The table lists 15 point defects in crystals that contain germanium. For each, the defect formation energy and density of states near the Fermi level come from PBEsol calculations run in GPAW.

<table>
<tr><th>crystal</th><th>crystal structure</th><th>defect</th><th>defect formation energy (eV)</th><th>DOS within 0.4 eV of the Fermi level (states/eV per atom)</th></tr>
<tr><td>SnGeSiC</td><td>P6_3mc</td><td>Si-on-Sn antisite, cell of 32 atoms</td><td>−0.062</td><td>0.114</td></tr>
<tr><td>Si2GeC</td><td>Pm</td><td>C vacancy (next to 3 Ge and 1 Si), cell of 31 atoms</td><td>−0.177</td><td>0.159</td></tr>
<tr><td>Si3Ge4Sn</td><td>R3m</td><td>Ge vacancy (site 1 of 4), cell of 31 atoms</td><td>2.410</td><td>0.178</td></tr>
<tr><td>Si5GeSnC5</td><td>P3m1</td><td>Si vacancy (site 2 of 5), cell of 35 atoms</td><td>5.749</td><td>0.191</td></tr>
<tr><td>CaMgSi2Ge2</td><td>R3m</td><td>Ge-on-Si antisite (site 1 of 2), cell of 24 atoms</td><td>−0.114</td><td>0.222</td></tr>
<tr><td>Na6GeSe</td><td>P-6m2</td><td>Na vacancy (11-fold site), cell of 23 atoms</td><td>0.026</td><td>0.249</td></tr>
<tr><td>MoSiGe</td><td>I4mm</td><td>Si-on-Mo antisite, cell of 27 atoms</td><td>4.545</td><td>0.296</td></tr>
<tr><td>Pt2SiGe</td><td>Pmma</td><td>Si-on-Pt antisite (next to 2 Ge and 4 Si), cell of 32 atoms</td><td>3.502</td><td>0.315</td></tr>
<tr><td>Ta2W2Si5Ge3</td><td>Pm</td><td>Ta vacancy (next to 3 Ge and 7 Si), cell of 23 atoms</td><td>3.473</td><td>0.315</td></tr>
<tr><td>W3Si4Ge2</td><td>Fmm2</td><td>Si vacancy (next to 5 Si and 5 W), cell of 26 atoms</td><td>2.803</td><td>0.336</td></tr>
<tr><td>GeSnAsP</td><td>Cm</td><td>Ge vacancy, cell of 35 atoms</td><td>1.426</td><td>0.337</td></tr>
<tr><td>ZrPtGe2</td><td>Pmn2_1</td><td>Pt vacancy, cell of 31 atoms</td><td>1.699</td><td>0.383</td></tr>
<tr><td>Ti8Si7Ge</td><td>C2/m</td><td>Ti vacancy (site 1 of 3), cell of 31 atoms</td><td>1.581</td><td>0.637</td></tr>
<tr><td>Ti2SiGe</td><td>P-6m2</td><td>Si vacancy, cell of 35 atoms</td><td>2.662</td><td>0.682</td></tr>
<tr><td>YTiGe</td><td>P4/nmm</td><td>Y-on-Ti antisite, cell of 24 atoms</td><td>0.868</td><td>1.062</td></tr>
</table>

The Si vacancy in Si5GeSnC5 has the highest defect formation energy in the table (5.749 eV). The lowest defect formation energy belongs to the C vacancy in Si2GeC (−0.177 eV). In this table the density of states near the Fermi level and the defect formation energy show no clear relation.

These are neutral defects. The reference for the exchanged atoms is the pure elements.